# Table: work function and density of states near the Fermi level for films that contain zirconium

This table holds the work function and density of states near the Fermi level for 18 films that contain zirconium. None of it is measured: the numbers were computed with LDA, using VASP. The crystal structures were relaxed beforehand with PBE, not with the method used for these values.

```
crystal         crystal structure                    film  work function (eV)  DOS within 0.2 eV of the Fermi level (states/eV per atom)
ZrSn2(010)                   Fddd                  12.1 Å                4.62                                                      0.576
ZrTiGe2(11-20)               R-3m                   7.6 Å                4.61                                                      0.808
ZrOs(110)               CsCl type                  13.9 Å                4.54                                                      0.619
ZrHfSi4(100)                 Pmma                   7.3 Å                4.52                                                      0.415
ZrTiC2(110)                P4/mmm                   6.8 Å                4.34                                                      0.275
Zr3Al(111)             Cu3Au type                  10.1 Å                4.33                                                      1.518
ZrTiSi2(010)               Pmc2_1                   5.2 Å                4.15                                                      1.233
ZrSi(010)                    Pnma                   5.7 Å                4.01                                                      0.439
ZrTi2N3(001)                 Immm                   4.6 Å                3.90                                                      0.552
Zr2HfN3(10-10)                  –  8 Å, Hf at the surface                3.87                                                      0.388
Zr2CoP(010)                P2_1/m                   7.3 Å                3.82                                                      0.909
Zr2NbN3(10-10)                  –  8 Å, Nb at the surface                3.82                                                      0.429
Zr3Si2(100)                P4/mbm                   7.1 Å                3.80                                                      1.131
ZrGe(010)                    Pnma                   7.9 Å                3.79                                                      0.545
Zr2Ni(101)                 I4/mcm                  10.2 Å                3.79                                                      1.216
ZrN(10-10)                      –  8 Å, Zr at the surface                3.60                                                      0.393
ZrHfH4(010)                  C2/m                   7.0 Å                3.30                                                      0.372
Cs2ZrAsP(010)                Immm                  10.7 Å                3.11                                                      0.890
```

Knowing the density of states near the Fermi level of a crystal here does not tell you much about its work function. The work function ranges from 3.11 eV for Cs2ZrAsP(010) up to 4.62 eV for ZrSn2(010).